Table of density of states near the Fermi level and Fermi velocity, crystals that contain titanium

The table below lists density of states near the Fermi level and Fermi velocity for 7 crystals that contain titanium, calculated with PW91 in VASP. Before these calculations, all crystal structures were relaxed with PBE.

```
crystal  structure  DOS within 0.2 eV of the Fermi level (states/eV per atom)  mean Fermi velocity (×10⁵ m/s)
ZrTiH2        Pmmm                                                      0.615                            2.78
Ti2C          R-3m                                                      0.644                            2.84
TiAlCu2       P4mm                                                      0.652                            3.60
TiVC2         R-3m                                                      0.433                            3.99
TiVCN          R3m                                                      0.440                            4.10
TiTaSi2       Immm                                                      0.480                            5.41
TiWCN          R3m                                                      0.343                            6.05
```

The density of states near the Fermi level of TiAlCu2 is the highest in the set (0.652 states/eV per atom), and that of TiWCN is the lowest (0.343 states/eV per atom). There is an inverse tendency between Fermi velocity and density of states near the Fermi level. Where the Fermi velocity is higher, the density of states near the Fermi level is mostly lower. TiAlCu2 goes against this: its Fermi velocity is higher than that of ZrTiH2 (3.60 ×10⁵ m/s against 2.78 ×10⁵ m/s), yet its density of states near the Fermi level is higher (0.652 states/eV per atom against 0.615 states/eV per atom). TiTaSi2 and TiVC2 are another exception: TiTaSi2 has the higher Fermi velocity (5.41 ×10⁵ m/s against 3.99 ×10⁵ m/s), yet its density of states near the Fermi level is higher (0.480 states/eV per atom against 0.433 states/eV per atom).